### Static permittivity and effective electron mass for crystals of space group I4mm

Below are 8 crystals of space group I4mm with their static permittivity and effective electron mass. Each value was computed in the unnamed plane-wave code at the r2SCAN level.

| crystal | static relative permittivity | electron mass (mₑ) |
|---|---|---|
| Th4SeS3O4 | 25.14 | 0.50 |
| Th4Se3SO4 | 25.30 | 0.50 |
| Ac4BrCl3O4 | 13.44 | 0.52 |
| Cs2PtClF5 | 6.72 | 1.79 |
| BaCa3Cl4F4 | 13.02 | 0.64 |
| Ac4Br3ClO4 | 13.32 | 0.51 |
| Ba4I2BrClF4 | 8.54 | 0.52 |
| Cs4Ca4SbAs2P | 11.88 | 0.55 |

Among the 3 crystals that contain fluorine, the mean effective electron mass is 0.98 mₑ. Among the others it is 0.52 mₑ. In most cases, where the effective electron mass is larger, the static permittivity is lower. BaCa3Cl4F4 goes against this. Its effective electron mass is larger than that of Ba4I2BrClF4 (0.64 mₑ against 0.52 mₑ). Yet its static permittivity is higher (13.02 against 8.54).